### Crystals of space group R-3, with calculated band gap and effective hole mass

The table below gives band gap and effective hole mass for 9 crystals of space group R-3, calculated with r2SCAN+rVV10 using VASP 6.6.1. The mean atomic mass is included for reference. It follows from the formula and involves no calculation of the crystal.

```
crystal,mean atomic mass (u),band gap (eV),hole mass (mₑ)
Na2NbSbO6,35.66,3.2,3.10
Li2SbPO6,26.26,3.1,2.09
HfSnO3,69.04,2.4,0.54
CrCl3,39.59,2.4,2.77
MgAsSe3,67.23,1.7,0.90
Ag2ReCl6,68.29,1.3,1.61
NiPSe3,65.32,1.2,1.16
PbPTe3,124.19,1.1,0.42
Cu2ReCl6,58.44,0.8,2.12
```

Of the crystals listed, Na2NbSbO6 has the largest effective hole mass (3.10 mₑ) and PbPTe3 the smallest (0.42 mₑ). As a rule, the effective hole mass is smaller where the mean atomic mass is higher. This is a tendency, not a strict law. Compare CrCl3 with Li2SbPO6. Although CrCl3 has the higher mean atomic mass (39.59 u, against 26.26 u), its effective hole mass of 2.77 mₑ is larger than the 2.09 mₑ of Li2SbPO6.